Calculated longitudinal speed of sound, shear modulus and Poisson's ratio of 14 crystals that contain arsenic. Method GFN1-xTB, program tblite.

| crystal | structure | longitudinal speed of sound (km/s) | shear modulus (GPa) | Poisson's ratio |
|---|---|---|---|---|
| In8As5P3 | Amm2 | 3.943 | 18 | 0.3628 |
| In3AsP2 | C222_1 | 4.288 | 21 | 0.3474 |
| Al4GaAs5 | Imm2 | 4.967 | 28 | 0.3093 |
| Al2Ga6As7N | P3m1 | 4.547 | 28 | 0.3067 |
| Al4As3P | Pc | 5.580 | 31 | 0.3048 |
| Al4Ga2As5P | P3m1 | 5.094 | 31 | 0.2948 |
| Al4Ga3InAs2P6 | Cm | 5.619 | 33 | 0.2927 |
| Al2Ga4As5P | C222 | 4.783 | 31 | 0.2864 |
| Al2Ga2InAsP4 | Cm | 5.575 | 35 | 0.2861 |
| Ga5SbAs3P | Cm | 4.471 | 30 | 0.2830 |
| Al3GaAs2P2 | Pm | 5.699 | 34 | 0.2828 |
| AlGa4As4P | Cm | 4.612 | 30 | 0.2766 |
| Al5AsP4 | Imm2 | 6.760 | 36 | 0.2762 |
| B6As5N | P31m | 8.434 | 151 | 0.1736 |

Shear modulus and longitudinal speed of sound tend to rise together in this table. For Al2Ga2InAsP4 the shear modulus is higher than for Al4Ga3InAs2P6 (35 GPa, 33 GPa), but the longitudinal speed of sound is lower (5.575 km/s, 5.619 km/s).

Likewise, Ga5SbAs3P has a higher shear modulus than Al4GaAs5 (30 GPa against 28 GPa) but a lower longitudinal speed of sound (4.471 km/s against 4.967 km/s). Longitudinal speed of sound is highest for B6As5N (8.434 km/s) and lowest for In8As5P3 (3.943 km/s).